### Calculated maximum atomic spin moment, volume per atom and formation energy across crystals that contain bismuth

For 10 crystals that contain bismuth, the table gives the maximum atomic spin moment, volume per atom and formation energy that VASP 6.6.1 yields at the PBE+U level.

| crystal | max. spin moment of an atom (μB) | volume per atom (Å³) | formation energy (eV/atom) |
|---|---|---|---|
| LiMnBiF6 (P321) | 4.7 | 14.4 | −2.88 |
| YCr4Bi3O14 (R-3m) | 2.6 | 12.1 | −2.13 |
| Ga2Fe2Bi2O9 (Pbam) | 4.3 | 13.9 | −1.88 |
| V2Tl3BiO8 (P-3m1) | 0.0 | 17.6 | −1.84 |
| Na2Mn3BiO8 (R-3m) | 3.9 | 13.0 | −1.81 |
| Mn2MoBiO8 (C2/m) | 4.1 | 12.9 | −1.79 |
| Mn2NiBiO6 (Cmcm) | 3.7 | 13.2 | −1.49 |
| MnNi2BiO6 (R3) | 3.1 | 11.3 | −1.44 |
| Ni3Bi2SbO9 (C2/m) | 1.8 | 12.7 | −1.36 |
| Eu3AlBi3 (Cmce) | 6.8 | 36.1 | −0.70 |

The formation energy reaches its maximum for Eu3AlBi3 (−0.70 eV/atom) and its minimum for LiMnBiF6 (−2.88 eV/atom). We find no clear link between the formation energy and the volume per atom in this set.